### Crystals that contain aluminium: density and volume per atom

Listed here are 11 crystals that contain aluminium together with their density and volume per atom. The values come from PBE calculations run in CP2K. The mean atomic mass in the table follows from the chemical formula alone.

```
crystal             density (g/cm³)  mean atomic mass (u)  volume per atom (Å³)
Al6Co2RhRu3 (Cm)               7.35                 57.16                12.914
Al2Ni3Cu3 (R-3m)               7.26                 52.59                12.020
AlMoGe (P3_212)                7.08                 65.19                15.289
SrAl2SnO6 (R32)                5.44                 35.63                10.883
Al3CoCu2 (Fmm2)                5.32                 44.50                13.887
LaAl2Sb2 (P-3m1)               5.26                 87.28                27.558
TiNbAlC (P-3m1)                5.20                 44.94                14.341
AlGa6InSb8 (F-43m)             5.12                 95.89                31.107
AlGaIn2As3N (R3m)              5.04                 70.64                23.283
Al3In (I4/mmm)                 4.21                 48.94                19.326
TiAl (P3m1)                    3.69                 37.42                16.852
```

The highest density in the table belongs to Al6Co2RhRu3, at 7.35 g/cm³, and the lowest to TiAl, at 3.69 g/cm³. Crystals with a higher density tend to have a smaller volume per atom. For LaAl2Sb2 and TiAl, the relation is reversed. The density of LaAl2Sb2 is higher (5.26 g/cm³ against 3.69 g/cm³), but its volume per atom is larger (27.558 Å³ against 16.852 Å³). Even with a larger volume per atom, LaAl2Sb2 ends up denser than TiAl. Its atoms average 87.28 u, while those of TiAl average 37.42 u, and density is mean atomic mass over volume per atom. Of the crystals listed, 3 contain indium. Their mean density is 4.79 g/cm³, compared with 5.83 g/cm³ for the others.